Films that contain platinum and their computed surface energy, mean nearest-neighbour distance, density of states near the Fermi level and work function

Here is what I got for 13 films that contain platinum. The table lists their surface energy, mean nearest-neighbour distance, density of states near the Fermi level and work function, all calculated with PBEsol in GPAW 26.7.0.

```
crystal          crystal structure    film  surface energy (J/m²)  mean nearest-neighbour distance (Å)  DOS within 0.2 eV of the Fermi level (states/eV per atom)  work function (eV)
PtRh(11-20)                   R-3m   9.5 Å                  2.486                                2.645                                                       1.79                5.03
GaCuPtAs(11-20)               P3m1   3.8 Å                  0.974                                2.454                                                       0.54                4.56
Pt2SiGe(010)                P2_1/m   5.5 Å                  1.528                                2.409                                                       0.46                4.82
SrCaCdPt2(010)                Imm2   8.8 Å                  1.016                                2.769                                                       0.48                3.30
YPt(100)                      Pnma  10.4 Å                  1.475                                2.830                                                       0.66                2.57
CoPtSi2(010)                Pmc2_1  17.7 Å                  2.344                                2.290                                                       0.29                4.79
Ga3Pt2(0001)                 P-3m1  15.6 Å                  1.218                                2.559                                                       0.21                4.39
CoPtSiGe(001)                 P2_1   5.5 Å                  1.145                                2.368                                                       0.58                5.15
CrPtSb2(10-10)               P-3m1  14.3 Å                  0.834                                2.700                                                       0.49                4.73
CoNi2PtSi4(001)             P2_1/m   7.7 Å                  1.818                                2.306                                                       0.46                5.15
PtBi2(001)                    Pa-3  10.1 Å                  0.624                                2.721                                                       0.44                4.13
PtTe2(10-10)             CdI2 type  10.5 Å                  0.668                                2.640                                                       0.35                4.88
BaPtGe(001)                  P2_13  13.5 Å                  1.012                                2.651                                                       0.44                3.07
```

As a rough trend, the entries with a larger mean nearest-neighbour distance have a smaller work function. I'd point to PtRh(11-20) and GaCuPtAs(11-20) as one exception. The mean nearest-neighbour distance is 2.645 Å for PtRh(11-20) and 2.454 Å for GaCuPtAs(11-20), while the work function is 5.03 eV for PtRh(11-20) and 4.56 eV for GaCuPtAs(11-20), so the work function of PtRh(11-20) is larger despite its larger mean nearest-neighbour distance. CoPtSiGe(001) and CoPtSi2(010) break the trend as well. CoPtSiGe(001) has the larger mean nearest-neighbour distance of the two (2.368 Å vs. 2.290 Å), but its work function of 5.15 eV is larger than the 4.79 eV I get for CoPtSi2(010).